Results for crystals of three elements: volume per atom, bulk modulus and formation energy

Calculations with PET-MAD-S 1.6 in UPET give the volume per atom, bulk modulus and formation energy listed below for 14 crystals of three elements.

| crystal | structure | volume per atom (Å³) | bulk modulus (GPa) | formation energy (eV/atom) |
|---|---|---|---|---|
| CsPbI3 | P4/mbm | 49.22 | 16 | −1.343 |
| K2Na3I5 | I4/mmm | 37.76 | 15 | −1.680 |
| GaInTe2 | P4/mmm | 27.84 | 43 | −0.306 |
| Mg5Cd3Se8 | P222 | 27.20 | 48 | −1.206 |
| Mg6SeS5 | P31m | 23.29 | 56 | −1.643 |
| Zr2AlSb | Pmn2_1 | 21.19 | 107 | −0.653 |
| Nb4AsP3 | Cm | 16.37 | 166 | −1.028 |
| GaBP2 | Pmc2_1 | 15.56 | 115 | −0.322 |
| Ti3TaSi4 | Pmmm | 14.76 | 139 | −0.454 |
| LuYN2 | P4/mmm | 13.98 | 155 | −2.054 |
| Zr4C3N | Pm-3m | 12.87 | 213 | −1.329 |
| Li7Au2N3 | R-3m | 11.54 | 71 | −0.398 |
| ZrMoN2 | C2/m | 11.35 | 247 | −1.105 |
| Ta3NbN5 | Cm | 11.24 | 265 | −1.283 |

Among these crystals, the bulk modulus of Ta3NbN5 is the highest, at 265 GPa. That of K2Na3I5 is the lowest, at 15 GPa. Crystals with a higher bulk modulus tend to have a smaller volume per atom. The tendency does not hold for every pair. For Nb4AsP3, the bulk modulus is higher than for Li7Au2N3 (166 GPa and 71 GPa), but the volume per atom is larger (16.37 Å³ and 11.54 Å³). Among the crystals listed, 5 contain nitrogen. Their mean bulk modulus is 190 GPa, compared with 78 GPa for the rest.